**Table: density of states near the Fermi level and distance to the site's neighbours for point defects in crystals that contain nickel**

The table below lists the density of states near the Fermi level and distance to the site's neighbours of 14 point defects in crystals that contain nickel, all calculated with r2SCAN in VASP.

```
crystal	crystal structure	defect	DOS within 0.4 eV of the Fermi level (states/eV per atom)	mean distance to neighbours (Å)
Co3Ni2Si10	R-3m	25% Au	0.24	2.60
Co2NiSi6	P-3m1	25% Fe	0.31	2.30
NiSbS	P2_13	12.5% Pb	0.45	2.65
Ni2B	I4/mcm	Pt-doped, cell of 24 atoms	0.61	2.52
CoNi2Si6	Immm	Mn-doped, cell of 36 atoms	0.19	2.30
Ni3Ge	Cu3Au type	25% Ga	0.79	2.50
CoNi2PdSi4	Pm	25% Pt	0.27	2.42
YNi2B2C	I4/mmm	25% Cu	0.44	2.17
Li2InNi	F-43m	Zn-doped, cell of 32 atoms	0.44	2.61
MgGaNi2	Heusler	In-doped, cell of 32 atoms	0.56	2.56
Al6CoNi	P-6m2	4.17% Zn	0.28	2.42
AlNi	CsCl type	12.5% Ga	0.43	2.48
YNi4B	P6/mmm	16.7% C	0.56	1.98
NiSi	Pnma	25% Au	0.34	2.64
```

For these crystals, knowing the distance to the site's neighbours tells you little about the density of states near the Fermi level. Looking at the 3 crystals that contain boron, their distance to the site's neighbours averages 2.22 Å. The other crystals average 2.50 Å.